Computed mean nearest-neighbour distance, lattice parameter c and band gap of selected crystals of space group I4_1/amd that contain sulfur

Values of mean nearest-neighbour distance, lattice parameter c and band gap were computed with r2SCAN in GPAW for 6 crystals of space group I4_1/amd that contain sulfur. They are listed below.

| crystal | mean nearest-neighbour distance (Å) | c (Å) | band gap (eV) |
|---|---|---|---|
| LiSbS2 | 2.709 | 11.01 | 0.00 |
| ZrS2 | 2.541 | 11.17 | 0.64 |
| TiS2 | 2.389 | 10.33 | 0.00 |
| YVS4 | 2.248 | 7.25 | 0.83 |
| LuVS4 | 2.235 | 7.19 | 0.80 |
| HfSiS4 | 2.207 | 7.38 | 2.01 |

The lattice parameter c and the mean nearest-neighbour distance tend to increase together: crystals with a larger lattice parameter c mostly have a larger mean nearest-neighbour distance. One exception is ZrS2. Its lattice parameter c is larger than that of LiSbS2 (11.17 Å against 11.01 Å), but its mean nearest-neighbour distance, 2.541 Å, is smaller than that of LiSbS2, 2.709 Å. The largest lattice parameter c in the table is that of ZrS2, 11.17 Å, and the smallest is that of LuVS4, 7.19 Å.